### Lattice parameter a and density across crystals with the fluorite structure that contain oxygen

Using VASP 6.6.1 with PBEsol, we computed the lattice parameter a and density of 6 crystals with the fluorite structure that contain oxygen. The table summarizes the results. Mean atomic mass is set by the formula alone and is not a calculated quantity.

```
crystal	a (Å)	density (g/cm³)	mean atomic mass (u)
CdO2	5.250	6.6	48.14
TiO2	4.781	4.9	26.62
AgO2	5.069	7.1	46.62
OF2	4.865	3.1	18.00
LiO2	4.552	2.7	12.98
ZrO2	5.065	6.3	41.07
```

Of all entries, AgO2 has the highest density, at 7.1 g/cm³, and LiO2 the lowest, at 2.7 g/cm³. Looking across the table, density and mean atomic mass mostly move together, a higher density usually meaning a higher mean atomic mass. AgO2 runs against this trend: its density is higher than that of CdO2 (7.1 g/cm³ against 6.6 g/cm³), yet its mean atomic mass, at 46.62 u, is lower than the 48.14 u of CdO2. Although the atoms of CdO2 are heavier than those of AgO2, CdO2 is less dense, because each atom occupies more volume: 12.06 Å³ against 10.85 Å³.